**Computed density of states near the Fermi level and Fermi velocity for crystals of space group Cmcm**

In this section I turn to 12 crystals of space group Cmcm. Their density of states near the Fermi level and Fermi velocity, as listed below, come from calculations with r2SCAN that I carried out in VASP. The mean atomic mass in the table is not a result of the calculations. It follows directly from the chemical formula.

```
crystal,DOS within 0.2 eV of the Fermi level (states/eV per atom),mean atomic mass (u),mean Fermi velocity (×10⁵ m/s)
Ga,0.319,69.72,13.773
MgAg,0.287,66.09,12.198
Cu,0.262,63.55,10.603
AlSb,0.380,74.37,7.571
MgSi,0.329,26.20,7.409
MoC,0.474,53.98,6.186
MoP,0.568,63.46,5.335
LaAu,0.672,167.94,4.757
Pt,1.534,195.08,4.461
HfPd,0.552,142.46,3.483
MgHf,1.080,101.40,2.709
ZrCu,0.908,77.39,2.521
```

There is a tendency, though not a strict one, for the density of states near the Fermi level to decrease as the Fermi velocity increases. A counterexample: Ga (Fermi velocity 13.773 ×10⁵ m/s, density of states near the Fermi level 0.319 states/eV per atom) and Cu (Fermi velocity 10.603 ×10⁵ m/s, density of states near the Fermi level 0.262 states/eV per atom). The Fermi velocity of Ga is higher, yet its density of states near the Fermi level is higher. The Fermi velocity ranges from 2.521 ×10⁵ m/s for ZrCu to 13.773 ×10⁵ m/s for Ga.